## Crystals of space group P1 that contain sulfur: lattice parameter b and band gap

The table lists 14 crystals of space group P1 that contain sulfur with their lattice parameter b and band gap. All values come from PBEsol calculations run in GPAW.

```
crystal,b (Å),band gap (eV)
SiSeS,6.0120,2.5
Cs4H4Se3SO16,8.3029,3.8
GeSnSeS3,5.7867,1.7
SiSnSe2S2,6.2932,1.6
Ge5Te2Se2S,5.7456,0.1
Al3GaTeSeS2,6.9229,1.5
Ge6Te5S,7.1359,0.4
Ge2SnS2O4,5.8935,1.6
CsK3Se5S,6.5193,0.8
Ge6TeSe2S3,6.7736,0.2
ZnGa2S4,6.4340,1.6
Al3GaTe2Se2S2,7.1383,1.7
GaInAu2S6,6.2969,1.1
Rb4B4Se9S3,7.1471,1.6
```

The band gap and the lattice parameter b do not track each other here. Knowing one tells you little about the other. 3 of the crystals contain tin. Their average lattice parameter b comes to 5.9911 Å. The other crystals average 6.7662 Å.